Crystals with the cubic perovskite structure that contain oxygen: computed band gap and volume per atom

Below are the band gap and volume per atom of 8 crystals with the cubic perovskite structure that contain oxygen. These were computed, not measured. We used mBEEF as run in VASP 6.6.1.

```
crystal  band gap (eV)  volume per atom (Å³)
LaGaO3            4.06                  11.6
BaTaO3            0.00                  13.7
GdGaO3            2.29                  11.1
SrSnO3            1.98                  13.5
BaScO3            0.00                  14.9
KTaO3             2.51                  12.7
BaNbO3            0.00                  13.8
SrTiO3            2.33                  12.0
```

Of all the crystals, BaScO3 reached the largest volume per atom: 14.9 Å³. GdGaO3 had the smallest volume per atom: 11.1 Å³. A larger volume per atom generally went with a smaller band gap. This was a tendency, not a strict rule. Compare KTaO3 with GdGaO3. The volume per atom of KTaO3 was 12.7 Å³, that of GdGaO3 was 11.1 Å³. The band gap came to 2.51 eV and 2.29 eV. So the band gap of KTaO3 was larger, against the tendency. The 3 crystals that contain barium had a mean volume per atom of 14.1 Å³. The others averaged 12.2 Å³.